For a first look at crystals of space group Im-3m, the table shows the elastic constant C12, minimum optical phonon frequency and Young's modulus of 19 of them, as calculated with MACE-MPA-0 in MACE.

```
crystal	C12 (GPa)	min. optical phonon at Γ (cm⁻¹)	Young's modulus (GPa)
Ti3AlCu4	114.2	-65	68
Ti4Al6Co7	132.2	49	150
Cs4GePb3Br12	9.0	-63	23
Al7Pd3	78.6	70	116
Cs4SnPb3Br12	8.7	-27	22
V7Rh	151.3	138	162
TaW7	245.9	134	379
Ca3Au8	38.6	-41	28
Cs4CaPb3Br12	8.4	-29	22
Al5Co3	137.0	-115	180
Fe7W	172.3	129	228
V7Ru	148.6	167	177
NbMo7	187.3	152	288
Ta4Co7Ge6	140.7	-31	260
V7Pt	167.1	106	168
AgTe3	20.1	55	51
Mn3AlIr4	230.7	85	225
Al7Ni3	69.3	58	154
Ta7W	187.6	89	128
```

The highest elastic constant C12 belongs to TaW7 (245.9 GPa), and the lowest to Cs4CaPb3Br12 (8.4 GPa). Crystals with a higher Young's modulus mostly have a higher elastic constant C12 as well.

The trend is not followed by Al5Co3 and Ta7W. The Young's modulus of Al5Co3 is higher (180 GPa, against 128 GPa for Ta7W), while the elastic constant C12 of Al5Co3, at 137.0 GPa, is lower than the 187.6 GPa of Ta7W. On average, the elastic constant C12 is 8.7 GPa for the 3 crystals that contain lead and 138.8 GPa for the remaining ones.

Phonon tables like this one list imaginary frequencies as negative values. Whenever one appears, the structure is not stable in this form.